The Fermi velocity and mean nearest-neighbour distance below were calculated for 15 crystals of two elements with PBE, using CP2K 2026.2. The mean atomic mass follows from the formula alone and was not calculated.

```
crystal             mean Fermi velocity (×10⁵ m/s)  mean nearest-neighbour distance (Å)  mean atomic mass (u)
Ti2C (R-3m)                                  2.894                               2.1160                    36
NbGa3 (I4/mmm)                               3.386                               2.7131                    76
PdRu (P4/mmm)                                3.901                               2.7132                   104
NbRu (WC type)                               3.965                               2.7766                    97
ZrTa (Cmmm)                                  4.206                               2.9514                   136
ScAl (CsCl type)                             4.646                               2.9257                    36
NbAl (WC type)                               4.735                               2.8822                    60
AgRe (CsCl type)                             4.803                               2.7405                   147
Al3Rh (Cu3Au type)                           6.139                               2.7397                    46
IrSn (NiAs type)                             6.894                               2.7443                   155
NiSi (CsCl type)                             6.936                               2.4604                    43
MgCd3 (R-3m)                                10.664                               3.0676                    90
GaP (P4/mmm)                                10.979                               2.7911                    50
CuAu (Amm2)                                 11.287                               2.6490                   130
Al2Ga (CdI2 type)                           14.497                               2.8734                    41
```

Across these crystals, Fermi velocity and mean nearest-neighbour distance do not follow each other in any clear way. At 14.497 ×10⁵ m/s, the Fermi velocity of Al2Ga is the highest in the table. At 2.894 ×10⁵ m/s, that of Ti2C is the lowest.